The volume per atom and net spin moment per atom shown here were calculated for 8 crystals that contain gadolinium with VASP at the PBE+U level. Mean atomic mass follows from the formula alone and is not a result of the calculations.

```
crystal	structure	volume per atom (Å³)	net moment per atom (μB)	mean atomic mass (u)
GdZnRh	Pnma	19.56	2.376	109
GdScS3	Pnma	21.78	1.400	60
Li2LaGdSi3	Cmcm	19.81	1.014	56
GdAl10Cu2	Cmcm	16.73	0.562	43
GdNiIrGe2	P4/nmm	17.64	0.000	111
GdZnPt	Pnma	20.29	0.000	139
CsGdZnTe3	P2_1/m	38.30	0.000	123
GdIn2Ir4Si4	I-42m	18.25	0.000	115
```

For most crystals, the larger the net spin moment per atom, the lower the mean atomic mass. Compare GdZnRh and GdAl10Cu2. With 2.376 μB, the net spin moment per atom of GdZnRh is larger than the 0.562 μB of GdAl10Cu2, yet its mean atomic mass, 109 u, is higher than 43 u.